**Table of mean nearest-neighbour distance and minimum direct gap, films with (100) faces**

Below, 14 films with (100) faces with their mean nearest-neighbour distance and minimum direct gap, each value calculated at the PBE level in GPAW.

| crystal | crystal structure | film | mean nearest-neighbour distance (Å) | minimum direct gap (eV) |
|---|---|---|---|---|
| ZnCd4Te5(100) | Imm2 | 9.2 Å | 2.741 | 1.430 |
| CsRbGa2S4(100) | C2 | 7.1 Å | 2.577 | 2.881 |
| In2SeS(100) | Pmn2_1 | 8.2 Å | 2.533 | 1.306 |
| K2S3(100) | Cmc2_1 | 7.3 Å | 2.512 | 1.620 |
| Al4GaAs5(100) | Imm2 | 8.1 Å | 2.462 | 1.205 |
| Al2InAs2P(100) | Imm2 | 8.2 Å | 2.449 | 1.565 |
| AlGa2As3(100) | I-4m2 | 4.1 Å | 2.430 | 1.612 |
| Cd2SnF6(100) | I4/mmm | 4.0 Å | 2.217 | 2.712 |
| SnO2(100) | rutile | 7.2 Å | 2.042 | 1.685 |
| HfO2(100) | Pca2_1 | 10.5 Å | 2.023 | 4.115 |
| ZrHfO4(100) | Cmmm | 6.9 Å | 2.004 | 3.937 |
| KAlF4(100) | I-4m2 | 14.6 Å | 1.885 | 6.188 |
| KClO3(100) | Pnma | 13.8 Å | 1.787 | 5.355 |
| SiO2(100) | C222_1 | 4.4 Å | 1.648 | 5.366 |

There is an inverse tendency between mean nearest-neighbour distance and minimum direct gap. Where the mean nearest-neighbour distance is larger, the minimum direct gap is mostly smaller. CsRbGa2S4(100) and Al2InAs2P(100) do not fit the tendency. The mean nearest-neighbour distance of CsRbGa2S4(100) is larger (2.577 Å against 2.449 Å), while its minimum direct gap is larger (2.881 eV against 1.565 eV).

Another case of this kind concerns ZnCd4Te5(100) and Al4GaAs5(100). Of the two, ZnCd4Te5(100) has the larger mean nearest-neighbour distance, 2.741 Å as opposed to 2.462 Å, whereas its minimum direct gap is larger: 1.430 eV against 1.205 eV for Al4GaAs5(100). The largest mean nearest-neighbour distance in the table belongs to ZnCd4Te5(100) (2.741 Å), the smallest to SiO2(100) (1.648 Å).